# Calculated interlayer binding energy, minimum direct gap, layer spacing and mean nearest-neighbour distance for sheets that contain tellurium

What follows is a table of 10 sheets that contain tellurium with their interlayer binding energy, minimum direct gap, layer spacing and mean nearest-neighbour distance. None of the values is measured. All were calculated at the rev-vdW-DF2 level using VASP.

```
crystal	form	binding energy of the two layers (J/m²)	minimum direct gap (eV)	layer spacing (Å)	mean nearest-neighbour distance (Å)
MoTe2	turned 180°, Te over a hollow	0.312	1.10	7.22	2.730
MoTeSe	turned 180°, Te over Mo	0.378	0.78	6.77	2.610
Bi2Te2Se	parallel, Te over Bi	0.285	0.65	10.43	3.036
WTe2	turned 180°, Te over Te	0.228	1.13	7.78	2.735
Ga2TeSe	turned 180°, Se over Ga	0.245	0.81	8.27	2.522
SnSb2Te4	parallel, Te over Sb	0.313	0.43	14.24	3.076
SnBiSbTe4	parallel, Te over a deeper Te	0.346	0.43	13.96	3.098
PbSb2Te4	parallel, Te over a deeper Te	0.353	0.39	13.97	3.102
WTeSe	turned 180°, Se over Te	0.239	0.83	7.44	2.615
HgPbTe2	parallel, Te over a hollow	0.276	0.38	8.44	2.913
```

As a rule, though not a strict one, the crystals with a larger layer spacing are also those with a larger mean nearest-neighbour distance. Ga2TeSe does not fit this tendency: its layer spacing is larger than that of MoTe2 (8.27 Å against 7.22 Å), yet its mean nearest-neighbour distance is smaller (2.522 Å against 2.730 Å). The layer spacing spans from 6.77 Å for MoTeSe up to 14.24 Å for SnSb2Te4.